For 11 crystals of space group I4/mmm, volume per atom and c-axis Drude plasma energy were computed at the PBEsol level with the unnamed plane-wave code, as listed below.

```
crystal	volume per atom (Å³)	c-axis Drude plasma energy (eV)
TaAl3	15.6	2.1
RbSe2	32.6	4.1
Al3Os2	13.6	2.6
SrCu2Ge2	18.0	6.8
SrGe4	22.2	3.0
LaCo2Ge2	16.5	5.1
RbO2	18.8	2.9
Ti2W3	15.8	4.2
HfF2	12.2	6.3
RbS2	29.1	4.0
Cu2Pt	12.6	6.6
```

No clear relation between volume per atom and c-axis Drude plasma energy appears in this table. RbO2 2.9 eV, RbS2 4.0 eV, RbSe2 4.1 eV. The c-axis Drude plasma energy increases at every step down the group.